This table contains 9 crystals of space group R3m that contain oxygen. Their elastic constant C12, Poisson's ratio, elastic constant C33 and transverse speed of sound were computed in VASP with PBEsol.

| crystal | C12 (GPa) | Poisson's ratio | C33 (GPa) | transverse speed of sound (km/s) |
|---|---|---|---|---|
| Al2CO | 141.91 | 0.32 | 233.14 | 4.5 |
| AlInO3 | 156.43 | 0.30 | 324.15 | 3.9 |
| HfSnO3 | 125.00 | 0.31 | 162.52 | 2.7 |
| YAsO3 | 98.53 | 0.37 | 62.87 | 2.3 |
| HfTiPb2O6 | 116.41 | 0.36 | 217.26 | 2.2 |
| Zn3CdO4 | 103.13 | 0.40 | 227.82 | 2.1 |
| K2BrClO6 | 13.40 | 0.23 | 18.49 | 2.0 |
| RbIO3 | 17.66 | 0.23 | 41.91 | 1.9 |
| RbClO3 | 12.98 | 0.25 | 15.08 | 1.7 |

The lowest transverse speed of sound was calculated for RbClO3 and the highest for Al2CO, with values of 1.7 km/s and 4.5 km/s respectively. Crystals with a higher elastic constant C12 tend to have a higher transverse speed of sound as well. One exception is given by AlInO3, whose elastic constant C12 (156.43 GPa) is higher than that of Al2CO (141.91 GPa) while its transverse speed of sound (3.9 km/s) is lower than that of Al2CO (4.5 km/s).